**Crystals with the rutile structure that contain oxygen and their lattice parameter c and mean nearest-neighbour distance**

So far, 8 crystals with the rutile structure that contain oxygen have been calculated with revPBE in SIESTA, and their lattice parameter c and mean nearest-neighbour distance are listed in the table.

\begin{tabular}{lrr}
\hline
crystal & c (Å) & mean nearest-neighbour distance (Å) \\
\hline
SiO2 & 2.7088 & 1.7832 \\
TiO2 & 2.9819 & 1.9666 \\
IrO2 & 3.1885 & 1.9791 \\
WO2 & 2.7181 & 1.9900 \\
NbO2 & 2.9350 & 2.0398 \\
HfO2 & 3.2537 & 2.1108 \\
SnO2 & 3.2992 & 2.1204 \\
ZrO2 & 3.2797 & 2.1236 \\
\hline
\end{tabular}

Among these crystals, ZrO2 has the largest mean nearest-neighbour distance (2.1236 Å) and SiO2 the smallest (1.7832 Å). Where the mean nearest-neighbour distance is larger, the lattice parameter c is usually larger too. For WO2 and TiO2, things go the other way: WO2 leads in mean nearest-neighbour distance with 1.9900 Å against 1.9666 Å, but its lattice parameter c is smaller, at 2.7181 Å compared with 2.9819 Å. NbO2 and IrO2 also go against the tendency. Although the mean nearest-neighbour distance of NbO2 is larger (2.0398 Å against 1.9791 Å), its lattice parameter c of 2.9350 Å is smaller than the 3.1885 Å found for IrO2. No steady trend in mean nearest-neighbour distance appears down the group in TiO2 1.9666 Å, ZrO2 2.1236 Å, HfO2 2.1108 Å.